# Calculated values: density of states near the Fermi level and Fermi velocity of crystals that contain nitrogen

For 9 crystals that contain nitrogen, the table gives the density of states near the Fermi level and Fermi velocity as calculated with PBE in FLEUR MaX-R8.1. Before the calculations, each structure was relaxed with PBEsol. The mean atomic mass follows from the formula and is not a calculated result.

```
crystal	structure	DOS within 0.2 eV of the Fermi level (states/eV per atom)	mean Fermi velocity (×10⁵ m/s)	mean atomic mass (u)
NbRuN2	P-6m2	0.9	2.5	55.50
Ba2N	R-3m	0.7	2.8	96.22
Nb2CN	P-3m1	0.4	4.4	52.96
TiN	rock salt	0.4	7.2	30.94
NbCrCN	R3m	0.4	3.8	42.73
Ca2N	R-3m	0.3	4.6	31.39
HfNbN	P3m1	0.2	3.6	95.13
TaN	wurtzite	0.2	3.2	97.48
TiSnN2	R-3m	0.2	2.9	48.65
```

Crystals with a higher Fermi velocity tend to have a lower mean atomic mass. TaN runs against this tendency: its Fermi velocity is higher than that of NbRuN2 (3.2 ×10⁵ m/s vs. 2.5 ×10⁵ m/s), but its mean atomic mass is higher (97.48 u vs. 55.50 u). HfNbN and TiSnN2 also run counter to the trend, with Fermi velocity values of 3.6 ×10⁵ m/s and 2.9 ×10⁵ m/s but mean atomic mass values of 95.13 u and 48.65 u, respectively, i.e., a higher Fermi velocity but a higher mean atomic mass for HfNbN. Among these crystals, TiN has the highest Fermi velocity, at 7.2 ×10⁵ m/s, and NbRuN2 the lowest Fermi velocity, at 2.5 ×10⁵ m/s.